For this exercise, the band gaps of 9 crystals of space group R3m were calculated with r2SCAN, using the unnamed plane-wave code, and collected in the table below. The structures used here had first been relaxed with a different method, PBE. The mean atomic mass in the table was not a result of the calculations but followed directly from the formula.

| crystal | band gap (eV) | mean atomic mass (u) |
|---|---|---|
| HgSnCO | 0.0 | 86.83 |
| LiGaTe2 | 0.0 | 82.97 |
| Li4CuAgBi2 | 0.0 | 77.14 |
| CaMg2HgSe4 | 1.0 | 75.65 |
| AlGaIn5N7 | 0.2 | 54.92 |
| CaMg2HgS4 | 1.6 | 52.19 |
| CaMg2HgO4 | 1.6 | 44.16 |
| KBrO3 | 4.4 | 33.40 |
| SiC | 2.2 | 20.05 |

The table showed a tendency for the mean atomic mass to be lower in crystals whose band gap was larger. One exception was CaMg2HgSe4. Its band gap of 1.0 eV was larger than the 0.2 eV of AlGaIn5N7, but its mean atomic mass of 75.65 u was higher than the 54.92 u of AlGaIn5N7.